For 19 crystals that contain nickel, the maximum atomic spin moments were calculated with r2SCAN using VASP, and the results are collected in the following table. All calculations start from structures relaxed earlier with PBE+U. Derived from the formula alone, the mean atomic mass is not a calculated result.

| crystal | mean atomic mass (u) | max. spin moment of an atom (μB) |
|---|---|---|
| Ni3SO6 (R-3) | 30.41 | 1.65 |
| NaNi5F12 (Cmmm) | 30.25 | 1.96 |
| CsNiPdF5 (Imma) | 49.13 | 1.75 |
| CaNi2F8 (I422) | 28.13 | 1.00 |
| K4ZnNi3F12 (Im-3m) | 31.29 | 1.76 |
| Ba3NiIrO6 (R-3c) | 68.99 | 1.58 |
| CdNi2S2O10 (Fddd) | 30.26 | 1.65 |
| V3Tl2NiO8 (R-3m) | 53.45 | 1.78 |
| Cr3NiAg2O8 (R-3m) | 39.89 | 2.67 |
| NaLiNi2O4 (Imma) | 26.41 | 1.55 |
| Ba2La2Ni4O11 (Cmmm) | 50.70 | 1.10 |
| K2CoNiF6 (Fm-3m) | 30.98 | 2.72 |
| K3CoNiO4 (Cmcm) | 33.21 | 1.62 |
| Ba3YNiO6 (R-3c) | 59.60 | 1.08 |
| NaTi2NiO6 (C222) | 27.34 | 1.98 |
| MgVNiO4 (Cmcm) | 28.28 | 1.57 |
| LuMn3Ni4O12 (Im-3) | 38.33 | 3.81 |
| CsHfNiF7 (Cmcm) | 50.31 | 1.79 |
| Cr2Ni3O8 (Cmce) | 31.39 | 1.59 |

No clear relation between mean atomic mass and maximum atomic spin moment appears in this table. K2CoNiF6 and Cr2Ni3O8 have nearly the same mean atomic mass, 30.98 u and 31.39 u, but clearly different maximum atomic spin moment, 2.72 μB and 1.59 μB.

At one end of the range lies LuMn3Ni4O12, with a maximum atomic spin moment of 3.81 μB. At the other lies CaNi2F8, with 1.00 μB. A mean maximum atomic spin moment of 1.25 μB is found for the 3 crystals that contain barium, compared with 1.93 μB for the others.